**Densities of states near the Fermi level of crystals that contain lanthanum**

For 7 crystals that contain lanthanum we computed the densities of states near the Fermi level with revPBE in GPAW 26.7.0, and the results are collected in the table. The crystal structures were relaxed beforehand with PBEsol, a different method from the one used for these values. We list the mean atomic mass as well, but it is fixed by the formula and not computed in these runs.

| crystal | structure | mean atomic mass (u) | DOS within 0.2 eV of the Fermi level (states/eV per atom) |
|---|---|---|---|
| La2MnAlO6 | C2/m | 45.6 | 0.1 |
| CaLaNi2S6 | Fm-3m | 48.9 | 0.6 |
| LaTiO3 | P3m1 | 47.0 | 0.5 |
| Ca3La3Sn2 | Pmmm | 96.8 | 1.0 |
| LaNi2PbS6 | Fm-3m | 65.6 | 0.6 |
| LaScFe4 | F-43m | 67.9 | 1.1 |
| KLaSn2S6 | P4/mmm | 60.8 | 0.2 |

If you compare two crystals from the table, the one with the higher density of states near the Fermi level usually also has the higher mean atomic mass. Compare CaLaNi2S6 with KLaSn2S6. Although CaLaNi2S6 has a higher density of states near the Fermi level (0.6 states/eV per atom versus 0.2 states/eV per atom), its mean atomic mass is lower (48.9 u versus 60.8 u).

Not all of these crystals need be possible to make. Calculations like these cannot settle that, and some of the structures exist only on paper.